**Distance to the site's neighbours and change in volume per atom for a set of tellurium-doped crystals that contain bromine**

Please find below the distance to the site's neighbours and change in volume per atom of 14 tellurium-doped crystals that contain bromine, which I calculated with PBE+D3(BJ) in VASP 6.6.1.

```
crystal     crystal structure                                                                defect  mean distance to neighbours (Å)  change in volume (%)
RuBr3                P6_3/mcm                                            Te-doped, cell of 24 atoms                             2.53                  -0.7
MgCdI2Br2                Pmm2                                            Te-doped, cell of 24 atoms                             2.76                  -0.6
NiIBr                     R3m                                            Te-doped, cell of 24 atoms                             2.59                  -1.7
CuIBr                   P-4m2                                            Te-doped, cell of 24 atoms                             2.52                  -0.8
In2PBr                 Pmn2_1                                            Te-doped, cell of 32 atoms                             2.79                   1.3
SbSBr                    Pnma                                            Te-doped, cell of 24 atoms                             3.00                   0.2
CdHgI2Br2               P-4m2                                            Te-doped, cell of 24 atoms                             2.77                  -0.7
Ti2BrN2Cl                 R3m                                            Te-doped, cell of 24 atoms                             3.05                   3.2
Bi4I3Br                    Cm                                            Te-doped, cell of 24 atoms                             3.13                  -0.2
LuScBr2O2                P4mm                                            Te-doped, cell of 24 atoms                             3.37                   2.3
IrRuBr6                 P-31m                                            Te-doped, cell of 24 atoms                             2.56                  -0.5
SbBr3                    C2/m                                            Te-doped, cell of 32 atoms                             2.95                  -0.1
Sr2CuBr2O2             I4/mmm                                            Te-doped, cell of 35 atoms                             3.08                   0.9
CdHgBr4                 P-4m2  Te-doped, +0.75% biaxial strain in the (001) plane, cell of 24 atoms                             2.71                   0.3
```

- There is a general tendency for the change in volume per atom to be larger where the distance to the site's neighbours is larger.
- This does not hold for Te-doped Bi4I3Br and Te-doped In2PBr. The distance to the site's neighbours of Te-doped Bi4I3Br is larger, at 3.13 Å against 2.79 Å, but its change in volume per atom is smaller, at -0.2 % against 1.3 %.
- In the table, Te-doped Ti2BrN2Cl has the largest change in volume per atom and Te-doped NiIBr the smallest change in volume per atom, with values of 3.2 % and -1.7 % respectively.